The table below lists the formation energy and lattice parameter a of 11 crystals of space group P6/mmm that contain copper, all calculated with r2SCAN in VASP.

```
crystal   formation energy (eV/atom)  a (Å)
LaCu2                          -0.21  4.305
ThCu2                          -0.19  4.366
Cu3W4                           0.33  4.782
LiCu5                           0.04  4.823
CdCu5                           0.08  4.832
Ta4Cu3                          0.04  4.929
LuCu5                          -0.18  4.943
Nb4Cu3                          0.02  4.943
CaCu5                          -0.11  5.075
LaCu5                          -0.14  5.145
LaCu3Pt2                       -0.58  5.245
```

The lattice parameter a ranges from 4.305 Å for LaCu2 up to 5.245 Å for LaCu3Pt2. Across these entries, the lattice parameter a does not follow the formation energy in any recognizable way.